Germanium-doped crystals that contain oxygen and their calculated maximum gap near the Fermi level, change in volume per atom and distance to the site's neighbours

Using PBEsol in the unnamed plane-wave code, we obtain the maximum gap near the Fermi level, change in volume per atom and distance to the site's neighbours of 14 germanium-doped crystals that contain oxygen. The table below lists the results.

```
crystal,crystal structure,defect,max. gap near the Fermi level (eV),change in volume (%),mean distance to neighbours (Å)
CaLi2SiO4,I-42m,"Ge-doped, cell of 32 atoms",4.92,1.53,1.762
MgSiO3,Cmcm,"Ge-doped, cell of 30 atoms",4.32,2.11,1.893
LaAsO4,I4_1/a,"Ge-doped, cell of 24 atoms",4.02,0.57,1.774
ScNbO4,P2/c,"Ge-doped, cell of 48 atoms",3.37,-0.89,1.919
Sr4SnO6,R-3c,"Ge-doped, cell of 44 atoms",3.01,-1.48,1.971
SiO2,P3_221,"Ge-doped, cell of 27 atoms",1.99,6.24,2.398
SrTiO3,cubic perovskite,"Ge-doped, cell of 40 atoms",1.91,-0.86,1.911
TiO2,I4_1/amd,"Ge-doped, cell of 30 atoms",1.80,5.04,2.517
Ta2O5,Cmmm,"Ge-doped, cell of 28 atoms",1.68,3.03,1.907
LaSc2RuO6,R3,"Ge-doped, cell of 40 atoms",1.39,-0.49,1.944
NbBiO4,Pnna,"Ge-doped, cell of 48 atoms",1.24,-0.37,1.928
ZnGaNO,Pca2_1,"Ge-doped, cell of 32 atoms",1.18,0.85,1.867
InGaZnO4,R3m,"Ge-doped, cell of 28 atoms",0.98,1.19,1.881
In2O3,R3m,"Ge-doped, cell of 35 atoms",0.52,-1.68,1.868
```

The distance to the site's neighbours is largest for Ge-doped TiO2, at 2.517 Å, and smallest for Ge-doped CaLi2SiO4, at 1.762 Å. We find no clear connection between the change in volume per atom and the distance to the site's neighbours of these crystals.